### Calculated elastic constant C12 and Poisson's ratio for crystals of space group R-3m

This table holds calculated elastic constant C12 and Poisson's ratio for 6 crystals of space group R-3m. The method is PBE+D3(BJ), and the program is CP2K. The column with the mean atomic mass needs no calculation. The formula fixes it.

```
crystal   C12 (GPa)  Poisson's ratio  mean atomic mass (u)
RbKSn2O3      20.69             0.24                    59
AgAsS2        53.05             0.34                    62
KBiO2         47.12             0.26                    70
RbBiO2        44.94             0.27                    82
CsBiO2        44.06             0.28                    93
Bi2S3         27.89             0.24                   103
```

Crystals with a higher elastic constant C12 mostly have a higher Poisson's ratio too. Compare KBiO2 and CsBiO2. The elastic constant C12 of KBiO2 is higher, 47.12 GPa against 44.06 GPa, but its Poisson's ratio is lower: 0.26 against 0.28. In KBiO2 0.26, RbBiO2 0.27, CsBiO2 0.28, one element moves down its group and the Poisson's ratio increases step by step.